# Table of band gap, effective hole mass and volume per atom for crystals that contain silicon

Here we look at 11 crystals that contain silicon. The table shows their band gap, effective hole mass and volume per atom. We calculated these values with RPBE, using SIESTA 5.4.2.

```
crystal     structure  band gap (eV)  hole mass (mₑ)  volume per atom (Å³)
ZrSi2O6            C2          5.318             4.7                16.378
SiC          wurtzite          2.422             0.7                10.708
SiC            P6_3mc          2.273             0.6                10.689
SnSiO4         C222_1          2.667             3.9                17.061
SiSn3C4         P-43m          1.653             0.5                15.177
ZrHfSi2O8        Immm          1.515             1.8                10.666
SiGeO4         C222_1          3.877             2.7                15.001
SiGeO4           P2_1          3.658             2.9                15.103
Si6GeSnO16         C2          3.597             3.3                15.231
HfSi2GeO8        Immm          1.741             1.6                 9.949
Si2GeO6            C2          4.263             3.2                13.548
```

A pattern appears when we sort by band gap. As the band gap becomes larger, the effective hole mass mostly becomes larger. Some crystals may break the pattern. Take SiC (P6_3mc) and ZrHfSi2O8 as a counterexample. Their band gap values are 2.273 eV and 1.515 eV. Their effective hole mass values are 0.6 mₑ and 1.8 mₑ. So SiC (P6_3mc) has the larger band gap, but its effective hole mass is smaller.